# Table of volume per atom and maximum zone-centre phonon frequency without LO shift for crystals of four elements

Calculations with PBE in CP2K give the volume per atom and maximum zone-centre phonon frequency without LO shift of the 14 crystals of four elements listed below.

| crystal | structure | volume per atom (Å³) | max. phonon at Γ, no LO shift (cm⁻¹) |
|---|---|---|---|
| SrCaTi2O6 | I-42m | 11.921 | 794.2 |
| YScInN3 | P3m1 | 13.143 | 574.1 |
| YCuSO | Pmm2 | 17.449 | 452.9 |
| Hf2Si2SeS | P4mm | 17.579 | 339.6 |
| ScBiTeO2 | I4mm | 18.811 | 456.7 |
| KCuPbN2 | P-4m2 | 20.822 | 319.9 |
| SrScGeH | P-6m2 | 21.458 | 646.2 |
| GaCd2CuS4 | I-42m | 22.735 | 319.1 |
| CdGeSbN | P3m1 | 23.206 | 593.8 |
| AlTlAsP | Pmn2_1 | 25.825 | 390.7 |
| GaInSbAs | Pmm2 | 30.119 | 235.8 |
| GaIn2Sb2As | P3m1 | 32.400 | 219.9 |
| AlGaInSb3 | P3m1 | 32.477 | 302.4 |
| BaPbPI | Pmm2 | 49.854 | 249.2 |

Crystals with a larger volume per atom mostly have a lower maximum zone-centre phonon frequency without LO shift. Compare CdGeSbN with Hf2Si2SeS: a larger volume per atom for CdGeSbN (23.206 Å³ against 17.579 Å³) comes with a higher maximum zone-centre phonon frequency without LO shift (593.8 cm⁻¹ against 339.6 cm⁻¹).

SrCaTi2O6 has the highest maximum zone-centre phonon frequency without LO shift in the table, 794.2 cm⁻¹, and GaIn2Sb2As has the lowest, at 219.9 cm⁻¹. Among the 4 crystals that contain gallium, the mean maximum zone-centre phonon frequency without LO shift is 269.3 cm⁻¹. The other crystals give a mean of 481.7 cm⁻¹.